### Density and volume per atom computed for a set of crystals that contain arsenic

The table below lists the density and volume per atom of 14 crystals that contain arsenic, all calculated with r2SCAN+D3(BJ) in VASP.

| crystal | structure | density (g/cm³) | volume per atom (Å³) |
|---|---|---|---|
| Ga2In2Sb3As | Pm | 5.6 | 29.9 |
| Sb4As2Te3Se | Cm | 6.2 | 29.4 |
| GaIn3SbAs3 | R3m | 5.6 | 28.2 |
| BaMg2As2 | P-3m1 | 4.2 | 26.5 |
| AlIn2As2P | I-4m2 | 4.8 | 25.2 |
| Ga3AsP2 | P3m1 | 4.6 | 20.8 |
| Ga2CdAs2 | Cmmm | 6.6 | 20.2 |
| Mg2ZnAs2 | P3m1 | 4.5 | 19.5 |
| Ga3In2As3N2 | Imm2 | 6.0 | 19.3 |
| Ga2In2AsN3 | Pm | 5.7 | 17.7 |
| AsP3 | R-3m | 4.0 | 17.6 |
| InB3As2N2 | Imm2 | 4.3 | 15.7 |
| CaAs2O6 | P-31m | 4.6 | 11.4 |
| InB2AsN2 | P3m1 | 6.2 | 10.7 |

The highest density belongs to Ga2CdAs2, with 6.6 g/cm³, and the lowest density to AsP3, with 4.0 g/cm³. In this table, the volume per atom and the density show no clear relation to each other. Density is the mean atomic mass divided by the volume per atom. With the mass in u and the volume in Å³, multiplying by 1.6605 gives the density in g/cm³. If we take only the 3 crystals that contain phosphorus, the density averages 4.5 g/cm³. Over the remaining crystals it averages 5.4 g/cm³.